# Calculated Young's modulus, Debye temperature and formation energy of crystals of space group R3m

The Young's modulus, Debye temperature and formation energy listed here for 9 crystals of space group R3m are calculated values. We obtained them with SevenNet-0 in SevenNet.

```
crystal,Young's modulus (GPa),elastic Debye temperature (K),formation energy (eV/atom)
GaIn6Sb7,34,156.05,-0.114
Co2NiRuSi8,39,229.08,-0.436
Si4GeSn2,46,234.38,0.103
GaIn6As7,47,199.06,-0.236
Al2In2SbAs3,53,227.14,-0.283
Zn3CdHgS5,56,242.76,-0.608
AlGa4SbAs4,59,245.80,-0.324
GaIn6P7,75,286.15,-0.231
Al5AsP2N2,89,436.65,-0.605
```

As a rule, the Debye temperature is higher where the Young's modulus is higher. This is a tendency, not a strict law. GaIn6As7 and Co2NiRuSi8 go against this tendency. GaIn6As7 has the higher Young's modulus of the two (47 GPa against 39 GPa), yet its Debye temperature (199.06 K) is lower than that of Co2NiRuSi8 (229.08 K). Al2In2SbAs3 and Si4GeSn2 also go against the tendency. The Young's modulus of Al2In2SbAs3 is 53 GPa and that of Si4GeSn2 is 46 GPa, while their Debye temperatures are 227.14 K and 234.38 K, so the Debye temperature of Al2In2SbAs3 is lower. Take the series GaIn6P7 75 GPa, GaIn6As7 47 GPa, GaIn6Sb7 34 GPa. One element is replaced by the next one down its group each time, and each step lowers the Young's modulus.